### Calculated bulk modulus, maximum zone-centre phonon frequency without LO shift and shear modulus of crystals that contain tin

Here we collect the bulk modulus, maximum zone-centre phonon frequency without LO shift and shear modulus of 9 crystals that contain tin. The values come from calculations with MACE-MPA-0, run in MACE. The mean atomic mass comes from the chemical formula, not from the calculations.

```json
[
  {"crystal": "SnSiO4 (C222_1)", "bulk modulus (GPa)": 19.25, "max. phonon at Γ, no LO shift (cm⁻¹)": 990, "shear modulus (GPa)": 19.84, "mean atomic mass (u)": 35.13},
  {"crystal": "Cu5PtSn6 (C2/m)", "bulk modulus (GPa)": 75.93, "max. phonon at Γ, no LO shift (cm⁻¹)": 203, "shear modulus (GPa)": 24.70, "mean atomic mass (u)": 102.09},
  {"crystal": "SnSiO4 (P-3m1)", "bulk modulus (GPa)": 90.19, "max. phonon at Γ, no LO shift (cm⁻¹)": 1087, "shear modulus (GPa)": 14.28, "mean atomic mass (u)": 35.13},
  {"crystal": "AgAuPd2Sn (P3m1)", "bulk modulus (GPa)": 88.74, "max. phonon at Γ, no LO shift (cm⁻¹)": 172, "shear modulus (GPa)": 22.63, "mean atomic mass (u)": 127.28},
  {"crystal": "GeSnSb4Te8 (C2/m)", "bulk modulus (GPa)": 38.32, "max. phonon at Γ, no LO shift (cm⁻¹)": 141, "shear modulus (GPa)": 10.68, "mean atomic mass (u)": 121.37},
  {"crystal": "InCuSn2O6 (R3)", "bulk modulus (GPa)": 112.35, "max. phonon at Γ, no LO shift (cm⁻¹)": 565, "shear modulus (GPa)": 46.02, "mean atomic mass (u)": 51.18},
  {"crystal": "MoSiSn (P3_212)", "bulk modulus (GPa)": 181.66, "max. phonon at Γ, no LO shift (cm⁻¹)": 248, "shear modulus (GPa)": 62.41, "mean atomic mass (u)": 80.92},
  {"crystal": "Ti2FeSnC (P4/mmm)", "bulk modulus (GPa)": 172.14, "max. phonon at Γ, no LO shift (cm⁻¹)": 652, "shear modulus (GPa)": 67.35, "mean atomic mass (u)": 56.46},
  {"crystal": "SnPb4Te5 (C2/m)", "bulk modulus (GPa)": 37.98, "max. phonon at Γ, no LO shift (cm⁻¹)": 107, "shear modulus (GPa)": 20.37, "mean atomic mass (u)": 158.55}
]
```

There is a trend between the bulk modulus and the shear modulus. Crystals with a higher bulk modulus mostly show a higher shear modulus. SnSiO4 (P-3m1) and Cu5PtSn6 go against this trend. SnSiO4 (P-3m1) has the higher bulk modulus of the two, 90.19 GPa against 75.93 GPa. Yet its shear modulus is lower: 14.28 GPa against 24.70 GPa. In this table, the shear modulus of Ti2FeSnC is the highest, at 67.35 GPa. That of GeSnSb4Te8 is the lowest, at 10.68 GPa.